For 11 crystals that contain magnesium, the mean nearest-neighbour distance and density were calculated with PET-OMat-S using UPET 0.3.1, and the results are collected in the following table. As for the mean atomic mass, it follows from the formula rather than from the calculations.

```
crystal      structure  mean atomic mass (u)  mean nearest-neighbour distance (Å)  density (g/cm³)
LiMgAg2         P4/mmm                 61.75                                2.833            5.862
Mg3Cd3Te5Se       P3m1                 93.93                                2.794            4.567
BaCaMg4As4        P2/m                 57.43                                2.786            3.692
Mg2ZrSnS6           R3                 45.09                                2.543            3.469
Mg4As2S           P3m1                 39.87                                2.483            2.395
MgZn2S3           Imm2                 41.87                                2.374            3.287
Mg2SiGeP4          I-4                 34.15                                2.349            2.591
MgZn3O4          Pm-3m                 35.56                                2.161            5.854
MgZnO2             R3m                 30.42                                1.993            4.103
Li4MgGeO4         C2/m                 18.87                                1.984            3.234
CaMgWMoO8          I-4                 39.35                                1.902            5.258
```

Among these crystals, the largest mean nearest-neighbour distance belongs to LiMgAg2 (2.833 Å) and the smallest mean nearest-neighbour distance to CaMgWMoO8 (1.902 Å). In most cases, a crystal with a higher mean atomic mass also has a larger mean nearest-neighbour distance. CaMgWMoO8 and Mg2SiGeP4 run against this tendency: the mean atomic mass of CaMgWMoO8 is higher (39.35 u against 34.15 u), yet its mean nearest-neighbour distance is smaller (1.902 Å against 2.349 Å). For Mg4As2S, the mean atomic mass is 39.87 u and the mean nearest-neighbour distance is 2.483 Å. For CaMgWMoO8, the mean atomic mass is nearly the same at 39.35 u, while the mean nearest-neighbour distance is clearly different at 1.902 Å.